Below are the density and volume per atom of 6 crystals that contain lanthanum, obtained from PBE calculations in VASP 6.6.1. The mean atomic mass is independent of the calculations, being determined by the formula.

| crystal | structure | mean atomic mass (u) | density (g/cm³) | volume per atom (Å³) |
|---|---|---|---|---|
| LaSb | rock salt | 130 | 6.2 | 35.13 |
| CaLa3 | Fm-3m | 114 | 4.9 | 38.50 |
| La2S | I4/mmm | 103 | 5.8 | 29.32 |
| LaPSe4 | P-6m2 | 81 | 5.9 | 22.64 |
| LaNbF2 | P4/nmm | 67 | 6.4 | 17.41 |
| LaO4 | R-3m | 41 | 4.6 | 14.68 |

Crystals with a higher mean atomic mass tend to have a larger volume per atom as well. LaSb is an exception: its mean atomic mass is higher than that of CaLa3 (130 u against 114 u), yet its volume per atom is smaller (35.13 Å³ against 38.50 Å³). No crystal in the table exceeds CaLa3 in volume per atom, at 38.50 Å³, and none falls below LaO4, at 14.68 Å³.